Using VASP at the HSE06 level, we calculated the electron affinity and ionisation energy of 18 sheets that contain selenium. The table summarizes the results. All structures had been relaxed with rev-vdW-DF2 prior to these calculations.

| crystal | form | electron affinity (eV) | ionisation energy (eV) |
|---|---|---|---|
| Sc2Ge2Se5 | single layer | 4.73 | 6.1 |
| CdPSe3 | 2 layers | 4.05 | 6.3 |
| Ti2Tl2AsPSe10 | 2 layers | 4.51 | 6.1 |
| SnSe | 2 layers | 3.37 | 4.7 |
| Ge3SnSe4 | 2 layers | 3.57 | 4.9 |
| Sb4Te3Se3 | single layer | 4.46 | 5.4 |
| Sn2TeSe | single layer | 3.48 | 4.2 |
| Ge4SeS3 | single layer | 3.14 | 4.9 |
| Ge2TeSe | 2 layers | 3.69 | 4.4 |
| PbBi2Se4 | 2 layers | 4.99 | 5.9 |
| Ge4Te2SeS | single layer | 3.49 | 4.7 |
| GeSe | 2 layers | 3.33 | 4.9 |
| WSe2 | turned 180°, Se over W | 3.51 | 5.4 |
| Pb2TeSe | single layer | 3.29 | 4.6 |
| CrPSe4 | 2 layers | 4.93 | 5.9 |
| Mo2SeS3 | 2 layers | 4.28 | 6.1 |
| Ge2BiSbSe5 | parallel, Se over Se | 4.63 | 5.5 |
| Sb2Te2Se | single layer | 4.50 | 5.4 |

Crystals with a larger electron affinity tend to have a higher ionisation energy as well. Compared with Ge4SeS3, Ge2TeSe has a larger electron affinity, 3.69 eV against 3.14 eV, and nevertheless a lower ionisation energy, 4.4 eV against 4.9 eV.